The table holds calculated density of states near the Fermi level and change in volume per atom for 8 point defects in crystals that contain magnesium. The method was PBEsol, and the program was VASP.

```
crystal      crystal structure                                                               defect  DOS within 0.4 eV of the Fermi level (states/eV per atom)  change in volume (%)
MgAl                      P2/m                                                             5.56% Li                                                      0.415                −0.493
MgAgSb                   I-4m2  Te-doped, +1.2% biaxial strain in the (001) plane, cell of 24 atoms                                                      0.178                 0.762
Mg4AlSb                   R-3m                                           Ag-doped, cell of 24 atoms                                                      0.229                −0.960
Mg2Mn3AlSe8               R-3m                                           Cu-doped, cell of 28 atoms                                                      0.403                −3.102
Mg5Pb                    P-62m                                           Sn-doped, cell of 36 atoms                                                      0.426                 0.146
MgCu2O3                   Pmmn                                                              16.7% N                                                      0.371                −0.559
MgNiH2                  P4/mmm                      12.5% Zn, +1% biaxial strain in the (001) plane                                                      0.184                 4.716
YMg2                  P6_3/mmc                                                             8.33% Sr                                                      1.075                 1.492
```

MgNiH2 with 12.5% Zn has the largest change in volume per atom in the table, 4.716 %. The smallest change in volume per atom belongs to Cu-doped Mg2Mn3AlSe8, with −3.102 %. In this table, knowing the change in volume per atom does not tell us much about the density of states near the Fermi level. On average, the change in volume per atom is −1.518 % for the crystals that contain aluminium, of which there are 3. It is 1.311 % for the rest.